Each row is one of 6 films that contain caesium. The columns give the ionisation energy, band gap and electron affinity. These are calculated values (LDA, Quantum ESPRESSO 7.5). Structure relaxation was a separate step. It used another method, r2SCAN.

```
crystal	crystal structure	film	ionisation energy (eV)	band gap (eV)	electron affinity (eV)
CsClO3(11-20)	R3m	9.5 Å	6.6	5.3	1.34
CsCN(010)	Amm2	14.4 Å	5.9	4.1	1.78
CsCSN(100)	Pnma	15.9 Å	5.7	4.0	1.69
CsICl2(10-10)	R-3m	7.2 Å	6.1	2.0	4.04
Cs2ZrI6(111)	Fm-3m	20.0 Å	5.8	1.7	4.04
Cs2O(11-20)	R-3m	8.2 Å	2.4	0.7	1.68
```

Compare the ionisation energy and band gap columns. Mostly, where the ionisation energy is higher, the band gap is larger too. Take CsICl2(10-10) and CsCN(010). The ionisation energy of CsICl2(10-10) is higher (6.1 eV vs. 5.9 eV), but its band gap is smaller (2.0 eV vs. 4.1 eV). This goes against the trend.

Of all crystals in the table, CsClO3(11-20) has the largest band gap (5.3 eV). Cs2O(11-20) has the smallest band gap (0.7 eV). Compare CsCN(010) and Cs2ZrI6(111). The ionisation energy is nearly equal (5.9 eV and 5.8 eV). The band gap, however, is 4.1 eV and 1.7 eV.